Mean nearest-neighbour distance, electronic permittivity and birefringence for crystals that contain phosphorus

This table holds calculated mean nearest-neighbour distance, electronic permittivity and birefringence for 6 crystals that contain phosphorus. The calculations used r2SCAN+D3(BJ)-ATM as implemented in the unnamed plane-wave code.

```json
[
  {"crystal": "GaP", "structure": "zinc blende", "mean nearest-neighbour distance (Å)": 2.35, "electronic relative permittivity": 9.31, "birefringence, extraordinary less ordinary index": 0.000},
  {"crystal": "BP", "structure": "zinc blende", "mean nearest-neighbour distance (Å)": 1.96, "electronic relative permittivity": 8.74, "birefringence, extraordinary less ordinary index": 0.000},
  {"crystal": "Al3AsP2", "structure": "P3m1", "mean nearest-neighbour distance (Å)": 2.38, "electronic relative permittivity": 7.58, "birefringence, extraordinary less ordinary index": 0.002},
  {"crystal": "AlP", "structure": "zinc blende", "mean nearest-neighbour distance (Å)": 2.36, "electronic relative permittivity": 7.32, "birefringence, extraordinary less ordinary index": 0.000},
  {"crystal": "AgPN2", "structure": "I-42d", "mean nearest-neighbour distance (Å)": 1.83, "electronic relative permittivity": 5.51, "birefringence, extraordinary less ordinary index": -0.057},
  {"crystal": "Ca2PH3O6", "structure": "P-62m", "mean nearest-neighbour distance (Å)": 1.39, "electronic relative permittivity": 3.00, "birefringence, extraordinary less ordinary index": -0.008}
]
```

Al3AsP2 has the highest birefringence in the table (0.002), and AgPN2 has the lowest birefringence (-0.057). A larger mean nearest-neighbour distance mostly goes with a higher birefringence in this table. AgPN2 runs against this: its mean nearest-neighbour distance is larger than that of Ca2PH3O6 (1.83 Å against 1.39 Å), yet its birefringence is lower (-0.057 against -0.008).